The table lists the formation energy, mean nearest-neighbour distance and effective hole mass of 14 crystals of four elements, calculated with RPBE in VASP.

| crystal | formation energy (eV/atom) | mean nearest-neighbour distance (Å) | hole mass (mₑ) |
|---|---|---|---|
| Mg2CdHgSe4 (Pmm2) | −0.77 | 2.655 | 0.30 |
| BeCdSn2P4 (I-4) | −0.14 | 2.367 | 0.17 |
| LaLu2YO6 (P4/mmm) | −2.89 | 2.286 | 0.67 |
| BaSrZr2O6 (Pmm2) | −3.10 | 2.255 | 1.39 |
| YScAl2N4 (R3m) | −1.16 | 2.196 | 0.41 |
| AlBSbP (P3m1) | −0.08 | 2.184 | 0.25 |
| GaBSbP (P3m1) | −0.02 | 2.181 | 0.21 |
| ScAl2InN4 (R3m) | −0.71 | 2.165 | 0.69 |
| SrTiAl2O6 (I-42m) | −2.60 | 1.989 | 1.11 |
| CaTiAl2O6 (I-42m) | −2.63 | 1.961 | 1.08 |
| ZrHfGe2O8 (I-4m2) | −2.36 | 1.854 | 2.51 |
| YVSi2O8 (I-4m2) | −2.40 | 1.737 | 2.70 |
| VInSi2O8 (I-4m2) | −1.95 | 1.723 | 2.41 |
| ScVSi2O8 (I-4m2) | −2.40 | 1.714 | 2.39 |

- Among the crystals listed, YVSi2O8 has the largest effective hole mass, at 2.70 mₑ, and BeCdSn2P4 the smallest effective hole mass, at 0.17 mₑ.
- In most pairs of crystals, the one whose mean nearest-neighbour distance is larger has the smaller effective hole mass.
- LaLu2YO6 has a larger mean nearest-neighbour distance than GaBSbP (2.286 Å against 2.181 Å), yet its effective hole mass is larger, at 0.67 mₑ against 0.21 mₑ.
- Likewise, BaSrZr2O6 and ScAl2InN4 do not follow the pattern. With 2.255 Å, BaSrZr2O6 has the larger mean nearest-neighbour distance of the two, compared with 2.165 Å for ScAl2InN4, yet the effective hole mass of BaSrZr2O6 (1.39 mₑ) is larger than that of ScAl2InN4 (0.69 mₑ).
- A mean effective hole mass of 2.50 mₑ applies to the 3 crystals that contain silicon, while the rest average 0.80 mₑ.

Such calculations leave open whether each of these crystals can be synthesized. Some of them have been described only theoretically.